Here are 9 films with (001) faces together with their ionisation energy and minimum direct gap. These values are calculated, not measured: the method is PBE, and the program is GPAW. All crystal structures were first relaxed with LDA, and the calculations were then done on those structures.

| crystal | crystal structure | film | ionisation energy (eV) | minimum direct gap (eV) |
|---|---|---|---|---|
| SiO2(001) | P4_12_12 | 10.3 Å | 7.890 | 3.915 |
| MgO(001) | rock salt | 10.4 Å | 5.156 | 3.730 |
| ZrHfO4(001) | P2_1/c | 10.7 Å | 6.496 | 3.631 |
| TiO2(001) | P4_2/mnm | 8.8 Å | 6.271 | 2.460 |
| Ta2O5(001) | C2/m | 13.8 Å | 6.369 | 2.360 |
| ZnSnO3(001) | C2/m | 5.8 Å | 7.576 | 2.163 |
| PbS(001) | rock salt | 11.7 Å | 4.213 | 1.218 |
| FeS2(001) | – | 8 Å, S at the surface | 4.505 | 0.647 |
| Fe3Se2S4(001) | – | 8 Å, Se at the surface | 4.348 | 0.413 |

Now compare ionisation energy with minimum direct gap. On the whole, the crystals with a higher ionisation energy are also the ones whose minimum direct gap is larger. An exception appears with ZnSnO3(001) and MgO(001). Although ZnSnO3(001) has the higher ionisation energy (7.576 eV against 5.156 eV), its minimum direct gap of 2.163 eV is smaller than the 3.730 eV of MgO(001).